### Change in volume per atom and distance to the site's neighbours of nickel-doped crystals

Table 1 lists the change in volume per atom and distance to the site's neighbours of 8 nickel-doped crystals, calculated at the r2SCAN level with VASP.

| crystal | crystal structure | defect | change in volume (%) | mean distance to neighbours (Å) |
|---|---|---|---|---|
| IrSi | P2_13 | Ni-doped, cell of 32 atoms | −0.832 | 2.697 |
| IrRu | R-3m | Ni-doped, cell of 32 atoms | −0.516 | 2.690 |
| Ga5Pd | I4/mcm | Ni-doped, cell of 24 atoms | −1.895 | 2.573 |
| Al2Rh | antifluorite | Ni-doped, cell of 24 atoms | −1.097 | 2.464 |
| Co9S8 | Fm-3m | Ni-doped, cell of 34 atoms | 1.048 | 2.369 |
| RhP2 | P2_1/c | Ni-doped, cell of 36 atoms | −0.513 | 2.315 |
| LiMnF3 | R-3 | Ni-doped, cell of 40 atoms | 1.910 | 2.161 |
| TiN | rock salt | Ni-doped, cell of 32 atoms | −0.255 | 2.126 |

There is a clear tendency for the change in volume per atom to be smaller in crystals whose distance to the site's neighbours is larger. For Ni-doped IrSi and Ni-doped Ga5Pd, the trend does not hold: the distance to the site's neighbours is 2.697 Å for Ni-doped IrSi and 2.573 Å for Ni-doped Ga5Pd, whereas the change in volume per atom is −0.832 % and −1.895 %, respectively, so the change in volume per atom of Ni-doped IrSi is larger. Likewise, Ni-doped IrRu shows a larger distance to the site's neighbours than Ni-doped Al2Rh (2.690 Å and 2.464 Å, respectively) but a change in volume per atom that is larger (−0.516 % against −1.097 %). At 2.697 Å, the distance to the site's neighbours of Ni-doped IrSi is the largest in the table. That of Ni-doped TiN, 2.126 Å, is the smallest.